The table gives the change in volume per atom, maximum gap near the Fermi level and distance to the site's neighbours calculated for 15 gallium-doped crystals. The calculations were performed with tblite at the GFN1-xTB level.

| crystal | crystal structure | defect | change in volume (%) | max. gap near the Fermi level (eV) | mean distance to neighbours (Å) |
|---|---|---|---|---|---|
| Si3PbC4 | P3m1 | Ga-doped, cell of 32 atoms | -1.7 | 1.4 | 2.07 |
| Mo2SeS3 | R3m | Ga-doped, cell of 24 atoms | 1.2 | 0.6 | 2.49 |
| SiC | Imm2 | Ga-doped, −3% biaxial strain in the (110) plane, cell of 32 atoms | 0.8 | 1.1 | 2.03 |
| Si5SnC6 | Pm | Ga-doped, cell of 24 atoms | 1.6 | 1.6 | 2.08 |
| BAs | zinc blende | Ga-doped, cell of 32 atoms | 4.6 | 1.0 | 2.29 |
| Si4SnC5 | P3m1 | Ga-doped, cell of 30 atoms | 1.2 | 1.9 | 2.11 |
| Si4Ge5Sn | Cm | Ga-doped, cell of 30 atoms | 0.8 | 0.3 | 2.54 |
| Si5Ge6Sn | C2 | Ga-doped, cell of 48 atoms | -0.2 | 0.3 | 2.55 |
| SiGe | zinc blende | Ga-doped, cell of 32 atoms | 0.8 | 0.3 | 2.54 |
| TiO2 | P4_2/mnm | Ga-doped, +1.2% biaxial strain in the (001) plane, cell of 24 atoms | 0.6 | 1.7 | 2.01 |
| Si5PbC6 | Cm | Ga-doped, cell of 24 atoms | 1.5 | 1.8 | 2.11 |
| Si5Ge3 | Cm | Ga-doped, cell of 32 atoms | 0.7 | 0.2 | 2.52 |
| Si3SnC4 | P3m1 | Ga-doped, −1.5% biaxial strain in the (0001) plane, cell of 32 atoms | 0.1 | 1.7 | 2.02 |
| Si | I4_1/amd | Ga-doped, +1% biaxial strain in the (001) plane, cell of 54 atoms | 0.5 | 0.3 | 2.50 |
| Si5GeN8 | I-4 | Ga-doped, cell of 28 atoms | 2.1 | 3.5 | 1.98 |

The largest maximum gap near the Fermi level in the table is found for Ga-doped Si5GeN8 (3.5 eV), and the smallest for Ga-doped Si5Ge3 (0.2 eV). In most cases, the distance to the site's neighbours is smaller where the maximum gap near the Fermi level is larger. An exception is found for Ga-doped Si4SnC5 and Ga-doped SiC. The maximum gap near the Fermi level of Ga-doped Si4SnC5 is larger (1.9 eV against 1.1 eV), yet its distance to the site's neighbours is larger (2.11 Å against 2.03 Å).